We calculated the density and volume per atom of 10 crystals that contain silicon with MACE-MPA-0 as implemented in MACE, and the values are collected in the table. The values of mean atomic mass were taken from the formulas and were not part of the computed results.

```
crystal,structure,density (g/cm³),mean atomic mass (u),volume per atom (Å³)
Si4Ge,C2/m,2.93,37,20.953
TiSi4C5,Imm2,3.29,22,11.120
VSi4SnC4,Imm2,4.23,33,12.948
MgCu2SiO4,P-3m1,4.65,30,10.876
ZnSiSbAs,I2_12_12_1,4.78,73,25.189
Zr10SiSb6As,P-31m,7.60,97,21.197
RhSi,P2_13,8.30,65,13.096
SiBi12O20,I23,8.71,87,16.500
FeCoIrSi,F-43m,11.22,84,12.396
Pd2Ir2SiGe,P-6m2,13.56,116,14.244
```

- The highest density in the set belonged to Pd2Ir2SiGe, at 13.56 g/cm³, while Si4Ge had the lowest density, at 2.93 g/cm³.
- In most cases, a higher mean atomic mass was accompanied by a higher density.
- An exception was Si4Ge, whose mean atomic mass of 37 u exceeded the 30 u of MgCu2SiO4, while its density of 2.93 g/cm³ was lower than the 4.65 g/cm³ of MgCu2SiO4.
- Si4Ge has heavier atoms than MgCu2SiO4 but is still less dense. The reason is that its atoms take up more room, at 20.953 Å³ per atom compared with 10.876 Å³.